This table presents the maximum zone-centre phonon frequency without LO shift and Young's modulus of 13 crystals of four elements. The values were computed with PET-OMat-S+D3(BJ) using UPET 0.3.1.

```
crystal	structure	max. phonon at Γ, no LO shift (cm⁻¹)	Young's modulus (GPa)
InBi3Te3Se3	R3m	163.1	33
BiSb3Te3Se3	Cm	179.1	44
BiSbTe2S	C2/m	204.6	48
Ga5InBi3As3	P3m1	241.3	59
Cd4TeSeS2	Cm	266.7	37
Cd5TeSe2S2	R3m	282.9	37
Ga7InTe3Se5	P3m1	287.4	42
Mn3HgSeS3	Pm	291.1	40
In7Sb3As3P	P1	297.9	59
WMoTeSe3	Pmn2_1	322.0	87
TiSn3SeS7	Cm	339.9	56
AlIn3Sb2P2	Amm2	363.4	66
Al3B2SbAs4	Cm	666.1	92
```

A higher Young's modulus is usually accompanied by a higher maximum zone-centre phonon frequency without LO shift in this table. An exception is Ga5InBi3As3 compared with Mn3HgSeS3. Its Young's modulus is higher: 59 GPa versus 40 GPa. Its maximum zone-centre phonon frequency without LO shift is lower: 241.3 cm⁻¹ versus 291.1 cm⁻¹. A mean Young's modulus of 70 GPa is found for the 3 entries that contain arsenic, against 49 GPa for the rest of the table.

Not every crystal considered here is necessarily one that can be made, because calculations of this kind do not show this, and some exist only on paper.